For this table we calculated the band gap and electron affinity of 6 sheets that contain sulfur, using LDA as implemented in CP2K. We started from structures that had been relaxed with rev-vdW-DF2.

| crystal | form | band gap (eV) | electron affinity (eV) |
|---|---|---|---|
| CrSBr | 2 layers | 0.1 | 5.75 |
| Sc2Ge2S5 | 2 layers | 0.9 | 5.37 |
| CrPS4 | single layer | 0.6 | 5.05 |
| MnBi2S4 | 2 layers | 0.7 | 4.96 |
| MnSnP2S6 | single layer | 1.2 | 4.48 |
| GePbS3 | 2 layers | 1.8 | 4.11 |

Among the crystals in the table, CrSBr has the largest electron affinity at 5.75 eV, and GePbS3 has the smallest at 4.11 eV. There is a general trend in the table for the band gap to be smaller where the electron affinity is larger. An example that goes the other way: the electron affinity of Sc2Ge2S5 (5.37 eV) is larger than that of CrPS4 (5.05 eV), and still Sc2Ge2S5 has a larger band gap, 0.9 eV compared with 0.6 eV.